The table lists the volume per atom and density of 8 crystals that contain silicon, calculated with PBE+rVV10L in VASP. The mean atomic mass is not a calculated result but follows from the formula.

| crystal | structure | mean atomic mass (u) | volume per atom (Å³) | density (g/cm³) |
|---|---|---|---|---|
| CoIr3Si4 | Pm | 93 | 13.6 | 11.396 |
| Si2Pb | P3m1 | 88 | 26.0 | 5.604 |
| Zr2SiGe | Pmn2_1 | 71 | 18.3 | 6.430 |
| W2MoSi6 | Fmmm | 70 | 13.6 | 8.586 |
| Si3Ge4Sn | P-43m | 62 | 23.7 | 4.324 |
| Ni2SiGe | Pmc2_1 | 55 | 12.9 | 7.026 |
| SnSiO4 | F-43m | 35 | 22.7 | 2.575 |
| SiC | P3m1 | 20 | 10.5 | 3.183 |

Broadly, a higher density goes with a higher mean atomic mass in this set. W2MoSi6 runs against this trend: its density is higher than that of Si2Pb (8.586 g/cm³ against 5.604 g/cm³), yet its mean atomic mass, at 70 u, is lower than the 88 u of Si2Pb. Although the atoms of Si2Pb are heavier than those of W2MoSi6, Si2Pb is less dense, because each atom occupies more volume: 26.0 Å³ against 13.6 Å³. Of all entries, CoIr3Si4 has the highest density, at 11.396 g/cm³, and SnSiO4 the lowest, at 2.575 g/cm³.